We calculate density and mean nearest-neighbour distance for 6 crystals of two elements with MACE-MPA-0, running MACE 0.3.16, and list the results below. The mean atomic mass follows from the formula of each crystal and is no output of the calculations.

| crystal | density (g/cm³) | mean nearest-neighbour distance (Å) | mean atomic mass (u) |
|---|---|---|---|
| ZnPb3 (I4/mmm) | 9.99 | 3.429 | 171.7 |
| AlCd (Fd-3m) | 5.62 | 2.990 | 69.7 |
| Mg3Au (P-6m2) | 5.27 | 2.886 | 67.5 |
| CeSi (Pnma) | 6.06 | 2.757 | 84.1 |
| AlFe (CsCl type) | 5.89 | 2.475 | 41.4 |
| RuP2 (Immm) | 6.00 | 2.377 | 54.3 |

The mean nearest-neighbour distance spans from 2.377 Å for RuP2 to 3.429 Å for ZnPb3. We see a general tendency for a higher mean atomic mass to go with a larger mean nearest-neighbour distance. Compare CeSi with AlCd: the mean atomic mass of CeSi is higher (84.1 u against 69.7 u), and still its mean nearest-neighbour distance is smaller, at 2.757 Å against 2.990 Å.